### Films with (100) faces that contain tellurium: ionisation energy, band gap and electron affinity

The ionisation energy, band gap and electron affinity below were calculated for 14 films with (100) faces that contain tellurium with PBE, using CP2K. Structural relaxation used a different method, PBEsol.

| crystal | crystal structure | film | ionisation energy (eV) | band gap (eV) | electron affinity (eV) |
|---|---|---|---|---|---|
| Sc2TeSe2(100) | I-4m2 | 8.2 Å | 5.372 | 0.296 | 5.076 |
| YAgTe2(100) | P-42_1m | 10.4 Å | 5.116 | 0.577 | 4.539 |
| VSbTe4(100) | Pmn2_1 | 3.6 Å | 4.931 | 0.608 | 4.323 |
| Hg5TeSe2S2(100) | Imm2 | 4.3 Å | 5.115 | 0.919 | 4.196 |
| Sc2GeTe2Se2(100) | Imm2 | 14.0 Å | 4.517 | 0.335 | 4.183 |
| Pb5TeSe4(100) | C2/m | 6.3 Å | 4.502 | 0.527 | 3.975 |
| GaInTe5(100) | I-4 | 15.9 Å | 4.843 | 0.900 | 3.943 |
| Zn5Te4Se(100) | I-4 | 9.5 Å | 5.169 | 1.366 | 3.803 |
| AgBiTeO(100) | P4/nmm | 8.1 Å | 4.053 | 0.343 | 3.710 |
| TaBiTe4(100) | Pmn2_1 | 3.9 Å | 5.440 | 1.815 | 3.625 |
| CdPb3Te4(100) | C2/m | 21.9 Å | 4.131 | 0.591 | 3.540 |
| Zn2CdTe3(100) | I-4m2 | 8.8 Å | 5.128 | 1.682 | 3.446 |
| Zn2TeSe(100) | Pmn2_1 | 6.2 Å | 5.524 | 2.245 | 3.279 |
| BaLiTeF(100) | P4/nmm | 4.5 Å | 4.765 | 2.161 | 2.604 |

The electron affinity is mostly smaller where the band gap is larger. Compare Hg5TeSe2S2(100) with AgBiTeO(100). With 0.919 eV, Hg5TeSe2S2(100) has the larger band gap (against 0.343 eV), yet its electron affinity of 4.196 eV is larger than the 3.710 eV of AgBiTeO(100). YAgTe2(100) and Sc2GeTe2Se2(100) are another exception. YAgTe2(100) has the larger band gap (0.577 eV against 0.335 eV), yet its electron affinity is larger than that of Sc2GeTe2Se2(100) (4.539 eV against 4.183 eV). The largest electron affinity belongs to Sc2TeSe2(100) (5.076 eV), the smallest to BaLiTeF(100) (2.604 eV).